### Calculated surface energy, work function and band gap of films that contain tellurium

Here we collect 13 films that contain tellurium and their surface energy, work function and band gap. Every value was calculated with LDA, using VASP.

| crystal | crystal structure | film | surface energy (J/m²) | work function (eV) | band gap (eV) |
|---|---|---|---|---|---|
| Pt2TeSeS2(010) | Cm | 5.6 Å | 1.12 | 5.572 | 0.00 |
| PtTe2(11-20) | CdI2 type | 6.1 Å | 0.92 | 5.142 | 0.00 |
| MnZnTe2(001) | Pnnm | 4.2 Å | 0.29 | 5.138 | 0.00 |
| Ga2GeTe(11-20) | R3m | 6.2 Å | 0.65 | 4.945 | 0.00 |
| PdPTe(010) | Cm | 7.3 Å | 0.83 | 4.890 | 0.00 |
| CdSnTe2(11-20) | R-3m | 6.5 Å | 0.52 | 4.776 | 0.00 |
| GaIn3Te4(100) | I-42m | 16.4 Å | 0.28 | 4.739 | 0.00 |
| Pb2TeSe(11-20) | R-3m | 6.6 Å | 0.61 | 4.656 | 0.00 |
| MnTe(11-20) | NiAs type | 6.1 Å | 1.07 | 4.626 | 0.00 |
| GaInTe2(11-20) | R-3m | 6.3 Å | 0.49 | 4.573 | 0.00 |
| LuCoTeSe(11-20) | P3m1 | 5.6 Å | 1.06 | 4.054 | 0.00 |
| Rb2PdTe2(100) | Immm | 4.0 Å | 0.55 | 3.716 | 0.00 |
| SmTe(10-10) | NiAs type | 3.8 Å | 0.68 | 3.634 | 0.00 |

We see no clear connection between the work function and the surface energy here.